For 6 crystals with the zinc-blende structure that contain oxygen, we calculated the bulk modulus, Poisson's ratio and mean nearest-neighbour distance with MACE-MPA-0 as implemented in MACE 0.3.16.

```
crystal  bulk modulus (GPa)  Poisson's ratio  mean nearest-neighbour distance (Å)
MgO                     114           0.3040                                 1.99
ZnO                     129           0.3555                                 2.01
SrO                      60           0.3829                                 2.45
CdO                      89           0.4064                                 2.23
CuO                     136           0.4593                                 1.96
HgO                      82           0.4686                                 2.30
```

CuO shows the highest bulk modulus, 136 GPa. At the other end, SrO has the lowest bulk modulus, 60 GPa. Crystals with a larger mean nearest-neighbour distance tend to have a lower bulk modulus. The tendency does not hold for ZnO and MgO. Although ZnO has a larger mean nearest-neighbour distance, 2.01 Å compared with 1.99 Å, its bulk modulus of 129 GPa is higher than the 114 GPa of MgO. Along ZnO 129 GPa, CdO 89 GPa, HgO 82 GPa, where only one element changes down a group, each step lowers the bulk modulus.